This table gathers the formation energy, density of states near the Fermi level and Fermi velocity of 17 crystals that contain chromium, all computed at the PBE level with VASP 6.6.1.

| crystal | formation energy (eV/atom) | DOS within 0.2 eV of the Fermi level (states/eV per atom) | mean Fermi velocity (×10⁵ m/s) |
|---|---|---|---|
| NbCrSiC (P4/mmm) | 0.210 | 0.6 | 3.64 |
| HfCrN2 (Pmm2) | -0.879 | 0.2 | 2.15 |
| CrMoCN (R3m) | -0.118 | 0.4 | 3.43 |
| CrFeCN (P3m1) | 0.064 | 0.7 | 2.34 |
| Cr2BiP (P-6m2) | 0.072 | 0.5 | 3.56 |
| CrNiTe2 (R3m) | 0.054 | 0.8 | 3.56 |
| CrWN2 (I4mm) | -0.038 | 0.6 | 3.50 |
| Cr2BiSb (P-6m2) | 0.259 | 0.6 | 4.17 |
| HfCrCN (P3m1) | -0.420 | 0.4 | 3.02 |
| Cr2GeP (P-6m2) | -0.254 | 0.7 | 2.34 |
| CrMoC2 (P4/mmm) | 0.109 | 0.5 | 3.73 |
| CrSi (CsCl type) | -0.047 | 1.1 | 3.22 |
| CrWCN (R3m) | -0.082 | 0.3 | 3.98 |
| CrCuAsI (R3m) | 0.100 | 0.2 | 2.06 |
| CrAuSe2 (P-3m1) | -0.162 | 0.2 | 3.86 |
| TiCrH (Amm2) | -0.051 | 0.8 | 3.26 |
| CrWN2 (P-3m1) | -0.340 | 0.7 | 4.35 |

The spread in Fermi velocity is bounded by CrCuAsI, at 2.06 ×10⁵ m/s, and CrWN2 (P-3m1), at 4.35 ×10⁵ m/s. Within this set, formation energy and Fermi velocity vary without an evident link. A mean Fermi velocity of 3.94 ×10⁵ m/s is found for the 3 entries that contain tungsten, compared with 3.17 ×10⁵ m/s for the rest.